The band gaps of crystals of two elements

For this report I calculated the band gaps of 7 crystals of two elements, using WC in PySCF 2.15.1, and the results are gathered in the table below. Before these calculations, the structures were relaxed using a different method, r2SCAN. The mean atomic mass in the table is not a calculated result, as it follows directly from the chemical formula.

```
crystal,structure,band gap (eV),mean atomic mass (u)
AuPb4,Ccce,0.00,205
BAs,zinc blende,1.12,43
AlP,zinc blende,1.48,29
LiHg,CsCl type,0.00,104
TaB,rock salt,0.00,96
MgSe,rock salt,1.63,52
SiSn,I2_12_12_1,0.16,73
```

Broadly speaking, the band gap falls as the mean atomic mass rises, though there are some exceptions. MgSe and BAs are a case where the tendency fails, since MgSe has the higher mean atomic mass (52 u compared with 43 u) but a band gap that is larger (1.63 eV compared with 1.12 eV).